# Density of states near the Fermi level, formation energy and mean nearest-neighbour distance of crystals that contain zirconium

The table below lists density of states near the Fermi level, formation energy and mean nearest-neighbour distance for 8 crystals that contain zirconium, calculated with PBEsol in VASP 6.6.1. The mean atomic mass is not a calculated result. It follows from the formula.

| crystal | mean atomic mass (u) | DOS within 0.2 eV of the Fermi level (states/eV per atom) | formation energy (eV/atom) | mean nearest-neighbour distance (Å) |
|---|---|---|---|---|
| ZrHf3C4 (P4/mmm) | 84.3 | 0.142 | −1.0066 | 2.300 |
| ZrAl3 (Cu3Au type) | 43.0 | 0.441 | −0.4835 | 2.880 |
| Zr4AlGe (P-6m2) | 77.4 | 0.747 | −0.5196 | 2.817 |
| Zr2Hf2Si3Ge (Pm) | 87.0 | 0.262 | −0.9182 | 2.581 |
| ScZrCo4 (F-43m) | 62.0 | 1.049 | −0.3784 | 2.524 |
| ZrHfW2Mo2 (Imm2) | 138.2 | 0.478 | −0.1470 | 2.812 |
| ZrHfSiC (R3m) | 77.5 | 0.351 | −0.7933 | 2.402 |
| ZrHf2CN2 (I4mm) | 81.4 | 0.240 | −1.6983 | 2.258 |

In most pairs of crystals, the one with the higher formation energy also has the larger mean nearest-neighbour distance. An exception: ScZrCo4 has a formation energy of −0.3784 eV/atom against −0.5196 eV/atom for Zr4AlGe, so the higher value, but a mean nearest-neighbour distance of 2.524 Å against 2.817 Å, which is smaller. The largest mean nearest-neighbour distance in the table belongs to ZrAl3 at 2.880 Å, the smallest to ZrHf2CN2 at 2.258 Å.